# Films that contain zinc compared by electron affinity, band gap and ionisation energy

The 9 films that contain zinc in this table are compared by electron affinity, band gap and ionisation energy. The calculations used r2SCAN+D4 and were run in the unnamed plane-wave code. All calculations used structures previously relaxed with r2SCAN.

| crystal | crystal structure | film | electron affinity (eV) | band gap (eV) | ionisation energy (eV) |
|---|---|---|---|---|---|
| MgZn4S5(100) | Imm2 | 7.6 Å | 3.20 | 3.196 | 6.399 |
| ZnCd2S3(100) | C2 | 12.0 Å | 4.14 | 2.151 | 6.292 |
| MgZnSe2(11-20) | P3m1 | 6.2 Å | 3.16 | 3.054 | 6.213 |
| ZnSe(11-20) | wurtzite | 6.1 Å | 3.37 | 2.807 | 6.178 |
| Zn2BeSe2S(11-20) | P3m1 | 9.5 Å | 3.22 | 2.812 | 6.032 |
| MgZn2Cd3O6(10-10) | P31m | 10.1 Å | 4.62 | 1.314 | 5.937 |
| MgZn3Cd2O6(10-10) | P31m | 10.2 Å | 4.35 | 1.506 | 5.858 |
| ZnHgTeSe(11-20) | P3m1 | 4.3 Å | 3.38 | 2.413 | 5.798 |
| HgZnTe2(11-20) | R3m | 6.7 Å | 3.90 | 1.391 | 5.295 |

- In most of the table, where the ionisation energy is higher, the band gap is larger as well.
- ZnCd2S3(100) and Zn2BeSe2S(11-20) run against this tendency. Although the ionisation energy of ZnCd2S3(100) is higher, 6.292 eV as against 6.032 eV, its band gap (2.151 eV) is smaller than that of Zn2BeSe2S(11-20) (2.812 eV).
- No crystal in the table exceeds the ionisation energy of MgZn4S5(100), which is 6.399 eV, and none falls below that of HgZnTe2(11-20), which is 5.295 eV.
- Averaged over the 3 crystals that contain sulfur, the ionisation energy is 6.241 eV, compared with 5.880 eV for the rest.